Bulk modulus, maximum zone-centre phonon frequency without LO shift and minimum optical phonon frequency of crystals that contain titanium

The table lists the bulk modulus, maximum zone-centre phonon frequency without LO shift and minimum optical phonon frequency of 12 crystals that contain titanium, calculated with CHGNet 0.3.0 in the chgnet package.

| crystal | bulk modulus (GPa) | max. phonon at Γ, no LO shift (cm⁻¹) | min. optical phonon at Γ (cm⁻¹) |
|---|---|---|---|
| La2TiFeO6 (P4/mmm) | 164 | 685.05 | -227 |
| MgTiO3 (Imma) | 183 | 678.36 | -209 |
| TiVO4 (Pmmm) | 184 | 673.09 | -135 |
| TiO2 (P4_2/mnm) | 197 | 797.43 | -111 |
| HfTi2TaO8 (Cmmm) | 180 | 598.04 | -42 |
| Hf2TiNbO8 (Cm) | 133 | 728.92 | 19 |
| Ti3WPb3O12 (R3) | 36 | 788.08 | 40 |
| TiRu2PbO6 (R3) | 142 | 482.08 | 71 |
| Hf2TiTaO8 (P2) | 148 | 694.03 | 72 |
| Ti2MnSnO6 (R3) | 113 | 682.91 | 91 |
| Li2TiTeO6 (Pmm2) | 92 | 755.67 | 94 |
| TiCuO2 (R-3m) | 148 | 503.97 | 106 |

On the whole, the bulk modulus falls as the minimum optical phonon frequency rises. For TiCuO2 and Ti3WPb3O12 the order is different: TiCuO2 has the higher minimum optical phonon frequency (106 cm⁻¹ versus 40 cm⁻¹), while its bulk modulus (148 GPa) is higher than that of Ti3WPb3O12 (36 GPa). Of all the entries, TiO2 has the highest bulk modulus, at 197 GPa. The lowest bulk modulus, 36 GPa, is found for Ti3WPb3O12.

Any negative phonon frequency below represents an imaginary mode. A structure with such a mode is not stable in its present form.